**Calculated formation energy, lattice parameter a, band gap and effective hole mass of crystals of space group I-4m2 that contain arsenic**

Below are calculated values of the formation energy, lattice parameter a, band gap and effective hole mass for 6 crystals of space group I-4m2 that contain arsenic. The method is LDA, and the program is SIESTA. With LDA, band gaps usually come out smaller than in measurement.

```json
[
  {"crystal": "Al2CuAsS2", "formation energy (eV/atom)": -0.795, "a (Å)": 3.8064, "band gap (eV)": 1.01, "hole mass (mₑ)": 0.436},
  {"crystal": "AlGa2As2P", "formation energy (eV/atom)": -0.397, "a (Å)": 3.9423, "band gap (eV)": 1.40, "hole mass (mₑ)": 0.173},
  {"crystal": "AlGa2SbAs2", "formation energy (eV/atom)": -0.289, "a (Å)": 4.1105, "band gap (eV)": 0.34, "hole mass (mₑ)": 0.079},
  {"crystal": "Al2CuAsSe2", "formation energy (eV/atom)": -0.534, "a (Å)": 3.9319, "band gap (eV)": 0.80, "hole mass (mₑ)": 0.335},
  {"crystal": "Al3As2P", "formation energy (eV/atom)": -0.533, "a (Å)": 3.9487, "band gap (eV)": 1.35, "hole mass (mₑ)": 0.269},
  {"crystal": "Al2CuAsTe2", "formation energy (eV/atom)": -0.306, "a (Å)": 4.1280, "band gap (eV)": 0.92, "hole mass (mₑ)": 0.251}
]
```

At the top of the range in lattice parameter a stands Al2CuAsTe2, with 4.1280 Å. At the bottom stands Al2CuAsS2, with 3.8064 Å. As a tendency, the formation energy is higher in crystals whose lattice parameter a is larger. This does not hold for every pair.

Compare Al3As2P with AlGa2As2P. The lattice parameter a is larger for Al3As2P (3.9487 Å) than for AlGa2As2P (3.9423 Å). Still, the formation energy of Al3As2P is lower, at -0.533 eV/atom against -0.397 eV/atom. Consider Al2CuAsS2 3.8064 Å, Al2CuAsSe2 3.9319 Å, Al2CuAsTe2 4.1280 Å. Only one element changes, going down its group. The lattice parameter a grows each time.